**Data for films with (110) faces: band gap and ionisation energy**

I used GPAW 26.7.0 with PBEsol to calculate the band gap and ionisation energy of 8 films with (110) faces. The table collects the results.

| crystal | crystal structure | film | band gap (eV) | ionisation energy (eV) |
|---|---|---|---|---|
| AlGa2As3(110) | Cmc2_1 | 11.8 Å | 1.23 | 5.141 |
| AgI(110) | rock salt | 12.7 Å | 0.73 | 5.142 |
| AlGa2Sb3(110) | C222_1 | 5.8 Å | 0.35 | 4.465 |
| Ti2N2O(110) | Cmc2_1 | 5.1 Å | 2.32 | 4.880 |
| AlSb(110) | – | 13 Å, Sb at the surface | 0.59 | 4.872 |
| CdF2(110) | fluorite | 9.5 Å | 2.79 | 7.322 |
| CuBr(110) | zinc blende | 3.9 Å | 1.44 | 4.664 |
| V2Cd2O7(110) | C2/m | 16.3 Å | 2.48 | 7.174 |

No crystal here has a band gap above that of CdF2(110) (2.79 eV) or below that of AlGa2Sb3(110) (0.35 eV). As a rule, the ionisation energy and the band gap rise together in this table, though not in every case. One deviation concerns AgI(110) and Ti2N2O(110): with 5.142 eV against 4.880 eV, AgI(110) has the higher ionisation energy, yet its band gap, 0.73 eV, is smaller than the 2.32 eV of Ti2N2O(110). A mean band gap of 0.72 eV is found for the 3 crystals that contain aluminium, against 1.95 eV for the remaining ones. The crystals Ti2N2O(110) and AlSb(110) have nearly the same ionisation energy (4.880 eV and 4.872 eV), but their band gap differs clearly: 2.32 eV against 0.59 eV.